Computed surface energy and density of states near the Fermi level for a set of films with (110) faces that contain indium

This table collects the surface energy and density of states near the Fermi level of 10 films with (110) faces that contain indium. The values come from PBE calculations carried out in GPAW.

\begin{tabular}{lrrrr}
\hline
crystal & crystal structure & film & surface energy (J/m²) & DOS within 0.2 eV of the Fermi level (states/eV per atom) \\
\hline
NaIn(110) & CsCl type & 8.0 Å & 0.4 & 0.68 \\
Ba2InBi(110) & Amm2 & 5.4 Å & 0.4 & 0.74 \\
InAuSn(110) & C2/m & 10.7 Å & 0.5 & 0.47 \\
MgIn(110) & P4/mmm & 6.9 Å & 0.6 & 0.60 \\
InP(110) & rock salt & 5.9 Å & 0.7 & 0.69 \\
In2Ni3Bi2(110) & C2/m & 8.0 Å & 0.8 & 0.63 \\
LuInAu2(110) & Heusler & 4.9 Å & 0.8 & 0.55 \\
InAuPdPt(110) & Pmm2 & 9.5 Å & 0.9 & 0.39 \\
LuInCu2(110) & Heusler & 7.0 Å & 1.2 & 0.61 \\
ScInCu2(110) & Heusler & 4.5 Å & 1.2 & 0.75 \\
\hline
\end{tabular}

The density of states near the Fermi level and the surface energy show no evident connection here. No crystal in the table exceeds the density of states near the Fermi level of ScInCu2(110), which is 0.75 states/eV per atom. None falls below that of InAuPdPt(110), which is 0.39 states/eV per atom. MgIn(110) and LuInCu2(110) are close in density of states near the Fermi level, at 0.60 states/eV per atom and 0.61 states/eV per atom, yet well apart in surface energy, at 0.6 J/m² and 1.2 J/m².